For 11 films with (001) faces that contain arsenic I computed surface energy and mean nearest-neighbour distance at the MACE-MPA-0 level in MACE. The table gives the values.

```
crystal,crystal structure,film,surface energy (J/m²),mean nearest-neighbour distance (Å)
FeAsS(001),P2_1/c,7.9 Å,1.20,2.2140
InAs(001),rock salt,11.5 Å,0.25,2.8197
Ca3AsN(001),Pnma,6.7 Å,0.75,2.4307
SnAs(001),rock salt,11.4 Å,0.30,2.8015
Cu2As(001),P4/nmm,11.9 Å,0.45,2.5553
CoAs(001),Pnma,11.7 Å,1.11,2.3187
PdAs2(001),Pa-3,12.0 Å,0.66,2.4626
NaMgAs(001),P4/nmm,7.2 Å,0.28,2.9122
FeAgAs(001),P4/nmm,12.0 Å,0.55,2.4750
LaAs(001),rock salt,9.2 Å,0.59,3.0476
RhAs2(001),P2_1/c,11.2 Å,0.95,2.4321
```

As a rule, the mean nearest-neighbour distance is smaller where the surface energy is higher, though not in every case. This does not hold for LaAs(001) and SnAs(001). Although LaAs(001) has the higher surface energy (0.59 J/m² against 0.30 J/m²), its mean nearest-neighbour distance of 3.0476 Å is larger than that of SnAs(001), 2.8015 Å. The largest value of surface energy in this set, 1.20 J/m², is that of FeAsS(001). The smallest, 0.25 J/m², is that of InAs(001).